## Calculated change in volume per atom, distance to the site's neighbours and maximum gap near the Fermi level of point defects in crystals that contain tin

The table lists the change in volume per atom, distance to the site's neighbours and maximum gap near the Fermi level of 10 point defects in crystals that contain tin, as calculated with r2SCAN in VASP.

```
crystal       crystal structure                      defect  change in volume (%)  mean distance to neighbours (Å)  max. gap near the Fermi level (eV)
Mg4SiSnO8                 F-43m  Cd-doped, cell of 28 atoms                   3.3                           2.2436                                 2.8
Mg4Si2GeSnN8                 P1  Ga-doped, cell of 32 atoms                   1.8                           1.9322                                 2.9
Cd2GeSn2O8                 C2/m  Sb-doped, cell of 26 atoms                   1.4                           2.0237                                 1.1
SnS                        Pnma  Pb-doped, cell of 32 atoms                   0.4                           2.7693                                 1.2
Si11Sn                    P-4m2  Sb-doped, cell of 48 atoms                  -0.2                           2.5780                                 0.5
Si3Sn                     P-4m2  Sb-doped, cell of 32 atoms                  -0.2                           2.5941                                 0.3
SnO2                   P4_2/mnm  Mo-doped, cell of 24 atoms                  -0.5                           2.0374                                 1.0
ZnSnO3                      R3c  Ga-doped, cell of 40 atoms                  -1.4                           2.0239                                 2.1
ZrPdSn             half-Heusler   P-doped, cell of 24 atoms                  -1.8                           2.6521                                 0.6
Si3Ge5Sn2                    Cm   B-doped, cell of 30 atoms                  -2.8                           2.1400                                 0.2
```

Where the change in volume per atom is larger, the maximum gap near the Fermi level is usually larger too. An exception is seen for Sb-doped Si11Sn and Ga-doped ZnSnO3: Sb-doped Si11Sn has the larger change in volume per atom of the two (-0.2 % against -1.4 %), yet its maximum gap near the Fermi level is smaller (0.5 eV against 2.1 eV).